## Distance to the site's neighbours and change in volume per atom in a set of point defects in crystals that contain platinum

For 10 point defects in crystals that contain platinum the calculated distance to the site's neighbours and change in volume per atom are given below. The calculations used EAM and were run in LAMMPS 22 Jul 2025.

```
crystal,crystal structure,defect,mean distance to neighbours (Å),change in volume (%)
Al2Ni3Pt3,Pmmm,"25% Fe, +2.4% biaxial strain in the (001) plane",2.59,-2.76
AuPt3,Cu3Au type,"Co-doped, cell of 32 atoms",2.73,-1.23
Ti2PdPt9,P4/mmm,"Cu-doped, cell of 24 atoms",2.76,-1.19
FeNi6Pt,Fm-3m,"Cu-doped, cell of 32 atoms",2.52,0.22
Co4PdPt3,Pmmm,8.33% Al,2.65,0.31
PtMo3,Pm-3n,25% Au,2.83,0.81
Fe6CoPt,P4/mmm,"Al-doped, cell of 32 atoms",2.49,0.97
CuPt7,Fm-3m,"Ag-doped, cell of 32 atoms",2.79,0.97
Pd2Pt,P-3m1,11.1% Pb,2.88,3.37
FeNi5Pt2,P4/mmm,20% Pd,2.62,5.66
```

Knowing the distance to the site's neighbours of a crystal here says little about its change in volume per atom.